Table of density, mean nearest-neighbour distance and band gap for crystals that contain strontium

This table holds calculated density, mean nearest-neighbour distance and band gap for 10 crystals that contain strontium. The method is HSE06, and the program is the unnamed code. Mean atomic mass comes straight from the formula, not from the calculations.

```
crystal     structure  density (g/cm³)  mean nearest-neighbour distance (Å)  mean atomic mass (u)  band gap (eV)
KSrHf2O6       P4/mmm             6.80                               2.2341                    58           0.00
SrGa2Au3       P6/mmm            10.89                               2.7995                   136           0.00
SrZn2O3          Cmmm             5.25                               2.0391                    44           1.79
SrCu4PbO4       I-4m2             6.80                               1.9638                    61           2.45
SrCaTiPtO6        I-4             6.66                               2.0538                    47           2.59
SrAlGaSe4      P4/nbm             4.37                               2.5264                    71           2.76
Sr5TeSe4         I4/m             4.55                               3.1115                    88           2.92
Ba4SrO5          I4/m             5.85                               2.6607                    72           3.47
SrN6             Fddd             2.67                               1.3840                    25           5.00
SrTiO3            R-3             4.63                               1.9930                    37           5.43
```

The mean nearest-neighbour distance ranges from 1.3840 Å for SrN6 up to 3.1115 Å for Sr5TeSe4. Crystals with a higher mean atomic mass mostly have a larger mean nearest-neighbour distance too. Compare SrCu4PbO4 and SrZn2O3. The mean atomic mass of SrCu4PbO4 is higher, 61 u against 44 u, but its mean nearest-neighbour distance is smaller: 1.9638 Å against 2.0391 Å.